## Computed values for crystals that contain titanium: Poisson's ratio and elastic constant C44

The table below covers 8 crystals that contain titanium. For each one it gives the Poisson's ratio and elastic constant C44 as I computed them with PBEsol in VASP.

```
crystal            Poisson's ratio  C44 (GPa)
TiVC2 (P4/mmm)              0.2093     192.07
Hf2TiCN2 (P3m1)             0.2208     205.24
TiSi4GeN8 (F-43m)           0.2423     224.38
Ti2Al5Mo (P4/mmm)           0.2771      96.51
TiInFeCo (F-43m)            0.2864     100.41
TiMo3 (P4/mmm)              0.3204      76.61
BaTiS3 (P3m1)               0.3413      35.24
Ti2CN4 (P-3m1)              0.4288      12.39
```

I see a tendency for a higher elastic constant C44 to come with a lower Poisson's ratio, with a few entries that don't follow it. One case that doesn't fit is TiSi4GeN8 compared with TiVC2. The elastic constant C44 of TiSi4GeN8 is 224.38 GPa and that of TiVC2 is 192.07 GPa, but the Poisson's ratio of TiSi4GeN8 (0.2423) is higher than the 0.2093 of TiVC2. I get the highest Poisson's ratio for Ti2CN4, 0.4288, and the lowest Poisson's ratio for TiVC2, 0.2093. Keep in mind that these calculations say nothing about whether every crystal here can be made. Some are only hypothetical.